Films with (100) faces: electron affinity, ionisation energy and minimum direct gap

All values below are calculated results, not measurements: electron affinity, ionisation energy and minimum direct gap of 15 films with (100) faces, obtained with PBE using CP2K 2026.2. All calculations use structures relaxed previously with PBEsol.

| crystal | crystal structure | film | electron affinity (eV) | ionisation energy (eV) | minimum direct gap (eV) |
|---|---|---|---|---|---|
| NbAlO4(100) | C2/m | 17.4 Å | 4.56 | 7.73 | 3.3 |
| LaYV2O8(100) | I-4m2 | 7.3 Å | 4.03 | 7.15 | 3.3 |
| ZrGeO4(100) | I-4m2 | 7.6 Å | 3.80 | 6.59 | 3.0 |
| Rb2CdCl4(100) | I4/mmm | 13.0 Å | 3.05 | 6.26 | 3.4 |
| TiAg4S4(100) | I-42m | 5.9 Å | 4.53 | 5.88 | 1.5 |
| BaTa2O6(100) | Pbam | 6.1 Å | 2.78 | 5.65 | 3.5 |
| Ag2S(100) | Cmcm | 4.6 Å | 3.55 | 5.61 | 2.2 |
| LiInO2(100) | I4_1/amd | 6.5 Å | 3.63 | 5.51 | 2.1 |
| Ga2InAs2P(100) | Imm2 | 8.1 Å | 3.82 | 4.90 | 1.2 |
| CdPbSe2(100) | Pmn2_1 | 6.1 Å | 4.13 | 4.89 | 0.8 |
| SiGe2Sn(100) | Pmn2_1 | 8.2 Å, H-capped | 3.44 | 4.56 | 1.1 |
| Ga3Sb2As(100) | I-4m2 | 8.5 Å | 4.07 | 4.52 | 0.5 |
| Mg3Zn2O5(100) | C2/m | 17.3 Å | 3.97 | 4.13 | 0.2 |
| Sc2InN3(100) | C2/m | 14.4 Å | 3.78 | 4.11 | 0.3 |
| BaZnAsF(100) | P4/nmm | 8.4 Å | 2.56 | 3.62 | 1.1 |

Of all entries, NbAlO4(100) has the highest ionisation energy, at 7.73 eV. BaZnAsF(100) has the lowest, at 3.62 eV. Sorting by minimum direct gap roughly sorts by ionisation energy as well, with a larger minimum direct gap usually meaning a higher ionisation energy. Compare BaTa2O6(100) with ZrGeO4(100): minimum direct gap 3.5 eV against 3.0 eV, so BaTa2O6(100) has the larger minimum direct gap. Its ionisation energy, 5.65 eV, is still lower than the 6.59 eV of ZrGeO4(100). Splitting the table, the 3 crystals that contain arsenic average 4.35 eV in ionisation energy, against 5.67 eV for all others.